### Ionisation energy, band gap, surface energy and mean nearest-neighbour distance in films that contain tellurium

What follows is a table of ionisation energy, band gap, surface energy and mean nearest-neighbour distance for 13 films that contain tellurium, all of it calculated with PBEsol in GPAW.

| crystal | crystal structure | film | ionisation energy (eV) | band gap (eV) | surface energy (J/m²) | mean nearest-neighbour distance (Å) |
|---|---|---|---|---|---|---|
| ZnTe(110) | zinc blende | 4.3 Å | 5.358 | 2.323 | 0.29 | 2.552 |
| Cd3TeSeS(11-20) | P3m1 | 4.3 Å | 5.662 | 1.988 | 0.25 | 2.539 |
| MgCdTeS(11-20) | R3m | 6.5 Å | 5.736 | 1.906 | 0.36 | 2.504 |
| Zn2CdTe2Se(11-20) | P3m1 | 8.5 Å | 5.387 | 1.600 | 0.24 | 2.532 |
| Ge5Te3S2(010) | Cm | 4.0 Å | 5.003 | 1.346 | 0.24 | 2.531 |
| Cd3Te2Se(010) | Imm2 | 13.5 Å | 5.331 | 1.097 | 0.27 | 2.674 |
| HgCdTe2(11-20) | P3m1 | 11.5 Å | 5.153 | 0.991 | 0.20 | 2.770 |
| Pb5Te2Se3(100) | C2/m | 12.7 Å | 4.824 | 0.900 | 0.39 | 2.900 |
| InAuTe2(11-20) | P3m1 | 9.1 Å | 5.105 | 0.892 | 0.15 | 2.727 |
| CdSnPbTe3(11-20) | P3m1 | 4.4 Å | 4.910 | 0.797 | 0.20 | 2.882 |
| Pb5TeSe4(100) | C2/m | 12.6 Å | 4.613 | 0.622 | 0.44 | 2.890 |
| KAg2SbTe4(100) | I-42m | 14.6 Å | 4.125 | 0.462 | 0.08 | 2.795 |
| Pb6TeSe2S3(100) | C2/m | 19.2 Å | 4.363 | 0.148 | 0.43 | 2.872 |

The highest ionisation energy in the table belongs to MgCdTeS(11-20), at 5.736 eV, and the lowest to KAg2SbTe4(100), at 4.125 eV. I see a general tendency for the band gap to be larger when the ionisation energy is higher. It is a tendency, not a law. The tendency does not hold for MgCdTeS(11-20) compared with ZnTe(110). Although the ionisation energy of MgCdTeS(11-20) is higher (5.736 eV against 5.358 eV), its band gap, 1.906 eV, is smaller than the 2.323 eV of ZnTe(110).